In this section we turn to 6 crystals of the CdI2 type that contain sulfur, whose band gap, density and lattice parameter a were calculated with LDA using GPAW and are set out in the table below. Of the quantities in the table, only the mean atomic mass is not a calculated result, being given by the formula of each crystal. LDA usually gives volumes slightly smaller than measured ones, and therefore densities that are slightly too high.

\begin{tabular}{lrrrr}
\hline
crystal & mean atomic mass (u) & band gap (eV) & density (g/cm³) & a (Å) \\
\hline
SiS2 & 31 & 1.19 & 2.94 & 3.25 \\
VS2 & 38 & 0.00 & 4.13 & 3.11 \\
NbS2 & 52 & 0.00 & 4.93 & 3.29 \\
RuS2 & 55 & 0.00 & 5.88 & 3.35 \\
TaS2 & 82 & 0.00 & 7.59 & 3.29 \\
PtS2 & 86 & 0.00 & 8.71 & 3.56 \\
\hline
\end{tabular}

A tendency can be seen between the two properties, in that a larger lattice parameter a usually comes with a higher mean atomic mass. The tendency does not hold everywhere. Compared with VS2, SiS2 has the larger lattice parameter a (3.25 Å against 3.11 Å) but a mean atomic mass that is lower, 31 u against 38 u. The lattice parameters a range from 3.11 Å for VS2 up to 3.56 Å for PtS2.